## Computed ionisation energy, minimum direct gap and electron affinity of films that contain zinc

Calculated with rSCAN in VASP, the ionisation energy, minimum direct gap and electron affinity of 7 films that contain zinc are collected in the table below. All calculations start from structures relaxed with PBEsol.

| crystal | crystal structure | film | ionisation energy (eV) | minimum direct gap (eV) | electron affinity (eV) |
|---|---|---|---|---|---|
| ZnSiAs2(110) | I-42d | 7.9 Å | 5.4 | 1.03 | 4.6 |
| Zn2TeS(11-20) | P3m1 | 8.1 Å | 5.8 | 2.46 | 3.3 |
| ZnGeN2(100) | Pna2_1 | 8.2 Å | 5.8 | 1.50 | 4.3 |
| ZnCd2Hg2S5(100) | Imm2 | 8.1 Å | 6.0 | 1.52 | 4.5 |
| MgZnO2(11-20) | P3m1 | 9.8 Å | 6.0 | 2.59 | 3.5 |
| ZnHgSeS(11-20) | P3m1 | 8.1 Å | 6.1 | 1.66 | 4.4 |
| ZnCd3Se4(010) | Cm | 8.4 Å | 6.2 | 2.09 | 4.1 |

In most cases, the crystals whose electron affinity is larger have a smaller minimum direct gap. One exception is ZnCd2Hg2S5(100): its electron affinity is larger than that of ZnGeN2(100) (4.5 eV against 4.3 eV), yet its minimum direct gap is larger (1.52 eV against 1.50 eV).